Computed density of states near the Fermi level and work function for films that contain vanadium

We collect here the density of states near the Fermi level and work function of 10 films that contain vanadium. r2SCAN+rVV10 calculations in VASP provide every value. A prior relaxation with r2SCAN supplies the crystal structures for these calculations.

```
crystal       crystal structure    film  DOS within 0.2 eV of the Fermi level (states/eV per atom)  work function (eV)
HfVSi(100)               P4/nmm   9.1 Å                                                      0.789                 4.2
VWSi4(100)                 Cmmm  11.2 Å                                                      0.595                 4.2
NbVCO(11-20)                R3m   9.1 Å                                                      0.580                 3.8
VC(001)               rock salt  22.6 Å                                                      0.546                 4.3
TiVCN(110)               P4/mmm   4.1 Å                                                      0.520                 3.3
Ti2VN3(001)              I4/mmm  12.5 Å                                                      0.514                 3.1
VMoN2(10-10)              P-3m1   9.6 Å                                                      0.480                 4.4
Ti5VN6(100)                C2/m  18.8 Å                                                      0.452                 2.9
VO2(100)               P4_2/mnm  11.3 Å                                                      0.337                 6.0
Sr2VO4(001)              I4/mmm  12.6 Å                                                      0.335                 2.0
```

Knowing the work function of a crystal here tells little about its density of states near the Fermi level. Sr2VO4(001) has the smallest work function of the set and VO2(100) the largest, with 2.0 eV and 6.0 eV. Of the crystals in the table, 3 contain titanium. Their mean work function is 3.1 eV, against 4.1 eV for the remainder.